Crystals that contain gallium compared by elastic constant C13 and Poisson's ratio

This table holds elastic constant C13 and Poisson's ratio for 9 crystals that contain gallium. The values come from optB88-vdW calculations in SIESTA.

```
crystal  structure  C13 (GPa)  Poisson's ratio
YGaN2         R-3m         89             0.39
GaP       P6_3/mmc          5             0.29
GaInSb2      P-4m2         31             0.28
GaInAs2      P-4m2         39             0.27
GaBN2          R3m        100             0.27
GaInSbP        R3m         25             0.26
GaInS2       P-6m2         16             0.26
GaBAsP         R3m         35             0.20
GaF3          R-3c         53             0.20
```

Poisson's ratio and elastic constant C13 show no clear relation in this table. Mean elastic constant C13: 22 GPa for the 3 crystals that contain phosphorus, 55 GPa for the rest. The elastic constant C13 is highest for GaBN2 (100 GPa) and lowest for GaP (5 GPa).